A table of 6 crystals that contain silver is given below, with the shear modulus, volume per atom and maximum zone-centre phonon frequency without LO shift of each. These quantities were computed with PBE+D3(BJ), and VASP was used for the calculations.

```
crystal,structure,shear modulus (GPa),volume per atom (Å³),"max. phonon at Γ, no LO shift (cm⁻¹)"
InAgI4,P2/m,8.5,34.7,151
InAgCl4,C2/m,8.3,25.1,280
AgIO4,I-42m,9.0,16.1,761
AgSbBr4,P2/m,6.7,30.1,185
ScAgCl4,P2/m,5.7,24.7,314
AgSbI4,P3m1,2.9,33.4,164
```

For AgIO4, the maximum zone-centre phonon frequency without LO shift is highest in the table, at 761 cm⁻¹. For InAgI4, it is lowest, at 151 cm⁻¹. It can be checked that the ranking by volume per atom is the ranking by maximum zone-centre phonon frequency without LO shift turned upside down, for every crystal in the table.